Listed below are 6 crystals of space group Imm2 that contain nitrogen together with their volume per atom and density of states near the Fermi level, as calculated with PBEsol in the unnamed plane-wave code. It should be kept in mind that the mean atomic mass follows from the formula alone and is not a computed result.

| crystal | volume per atom (Å³) | DOS within 0.2 eV of the Fermi level (states/eV per atom) | mean atomic mass (u) |
|---|---|---|---|
| Zr3HfN4 | 11.692 | 0.257 | 63.5 |
| Hf2Ti2NbN5 | 10.456 | 0.419 | 61.6 |
| HfTiNbN3 | 10.468 | 0.370 | 60.2 |
| ZrNb2Ru2N5 | 10.302 | 0.499 | 54.9 |
| ZrMo2CN2 | 10.827 | 0.402 | 53.9 |
| ZrNb2V2N5 | 10.037 | 0.559 | 44.9 |

The volume per atom and the density of states near the Fermi level broadly run against each other: where the volume per atom is larger, the density of states near the Fermi level is usually lower. A counterexample is provided by ZrMo2CN2 and HfTiNbN3. With a volume per atom of 10.827 Å³, ZrMo2CN2 lies above HfTiNbN3 at 10.468 Å³, but its density of states near the Fermi level, at 0.402 states/eV per atom, is higher than the 0.370 states/eV per atom found for HfTiNbN3. A useful split is between the 3 crystals that contain hafnium and the others. The mean density of states near the Fermi level is 0.349 states/eV per atom for the former and 0.487 states/eV per atom for the latter. The density of states near the Fermi level is highest for ZrNb2V2N5 (0.559 states/eV per atom) and lowest for Zr3HfN4 (0.257 states/eV per atom).